We tabulate the density and shear modulus for 11 crystals of space group Pm. Every entry was calculated. The method is SevenNet-0+D3(BJ), and the program is SevenNet 0.13.0.

| crystal | density (g/cm³) | shear modulus (GPa) |
|---|---|---|
| HfSn3SeS7 | 5.20 | 17.2 |
| Al4GaInN6 | 4.56 | 91.5 |
| Sb8Se3S9 | 5.26 | 13.2 |
| Bi4Sb4Te5SeS6 | 6.73 | 12.4 |
| Bi4S4I3Cl | 6.64 | 9.2 |
| Sb2AsPO8 | 4.64 | 18.9 |
| W4Te3S5 | 8.75 | 15.1 |
| Ga8As3P5 | 4.61 | 29.6 |
| GaIn3Se2S2 | 4.92 | 14.0 |
| In8As3P5 | 5.11 | 23.6 |
| Al8As3P5 | 2.92 | 31.5 |

Crystals with a higher shear modulus mostly have a lower density. This is a tendency, not a strict rule. Compare HfSn3SeS7 with GaIn3Se2S2. The shear modulus is higher for HfSn3SeS7, at 17.2 GPa against 14.0 GPa. The density of HfSn3SeS7, 5.20 g/cm³, is nevertheless higher than that of GaIn3Se2S2, 4.92 g/cm³. Al4GaInN6 has the highest shear modulus in the table, at 91.5 GPa. Bi4S4I3Cl has the lowest, at 9.2 GPa. Consider the 3 crystals that contain gallium. On average their shear modulus is 45.0 GPa. The other crystals average 17.6 GPa. The series Al8As3P5 31.5 GPa, Ga8As3P5 29.6 GPa, In8As3P5 23.6 GPa replaces one element by the next in its group. Each step lowers the shear modulus.